Listed in the table are the volume per atom, minimum direct gap and formation energy of 10 crystals of three elements, computed with PBE using the GPAW code. Do not mistake the mean atomic mass for a computed property, because it comes straight from the formula of each crystal.

```
crystal           structure  volume per atom (Å³)  minimum direct gap (eV)  mean atomic mass (u)  formation energy (eV/atom)
GeSnO3     cubic perovskite                  13.2                     2.44                  47.9                     -0.9791
Ge5SnN8                  Pm                  13.5                     1.26                  42.4                      0.0973
Pb3TeS2               P-3m1                  29.5                     0.57                 135.6                     -0.4812
BaPSe3               P2_1/c                  30.2                     2.15                  81.0                     -1.0266
GePb2O6                  C2                  13.8                     0.41                  64.8                     -1.0042
LaLuO3             P6_3/mmc                  16.4                     3.23                  72.4                     -3.4352
HfZn2O4              spinel                  12.0                     2.54                  53.3                     -2.1099
Cd2SeS                 C2/m                  22.3                     0.46                  84.0                     -0.4960
Hf3TiO8                C222                  13.7                     2.99                  59.3                     -3.3381
Al2Ga3As5               R3m                  23.8                     0.58                  63.8                     -0.3999
```

- BaPSe3 stands out with the largest volume per atom in the table (30.2 Å³), while the smallest volume per atom belongs to HfZn2O4 (12.0 Å³).
- As a rule, though not without exceptions, the crystals whose mean atomic mass is higher also have a larger volume per atom.
- Not every pair follows this pattern. Compare LaLuO3 and Al2Ga3As5: LaLuO3 has the higher mean atomic mass, 72.4 u to 63.8 u, and still its volume per atom, 16.4 Å³, is smaller than the 23.8 Å³ of Al2Ga3As5.
- We see a further exception when HfZn2O4 is compared with Ge5SnN8. Here HfZn2O4 has the higher mean atomic mass, 53.3 u against 42.4 u for Ge5SnN8. Its volume per atom, however, is smaller: 12.0 Å³ for HfZn2O4 and 13.5 Å³ for Ge5SnN8.
- Averaged over the 5 crystals that contain oxygen, the volume per atom is 13.8 Å³. For the remaining crystals the average is 23.9 Å³.
- In mean atomic mass, GePb2O6 and Al2Ga3As5 hardly differ (64.8 u and 63.8 u). In volume per atom, on the other hand, they are clearly different (13.8 Å³ and 23.8 Å³).